For 10 crystals that contain tellurium, the densities given below were obtained from revPBE+D3(BJ) calculations carried out in VASP. Unlike the other columns, the mean atomic mass is determined by the formula alone and was not calculated.

```
crystal           mean atomic mass (u)  density (g/cm³)
Ga2TeSe (R3m)                       87            5.417
Ga2TeSe (P-3m1)                     87            5.410
ZnCdTeSe (R3m)                      96            5.703
Sb2TeSe2 (R-3m)                    106            6.495
ZnHgTeS (R3m)                      106            6.640
In2TeSe (R3m)                      109            5.727
Sb4Te5S (P-1)                      116            6.539
Sb4Te5Se (P-1)                     120            6.688
InTe (rock salt)                   121            6.919
Bi2TeSe (P3m1)                     156            8.493
```

The density ranges from 5.410 g/cm³ for Ga2TeSe (P-3m1) to 8.493 g/cm³ for Bi2TeSe. Mean atomic mass and density are positively correlated in this set: crystals whose mean atomic mass is higher mostly have a higher density. Compared with ZnHgTeS, In2TeSe combines a higher mean atomic mass (109 u versus 106 u) with a lower density (5.727 g/cm³ versus 6.640 g/cm³), contrary to the tendency stated above. The volume per atom is 31.62 Å³ for In2TeSe and 26.61 Å³ for ZnHgTeS. This difference is sufficient to make In2TeSe the less dense crystal even though its atoms are heavier, as density is the ratio of mean atomic mass to volume per atom.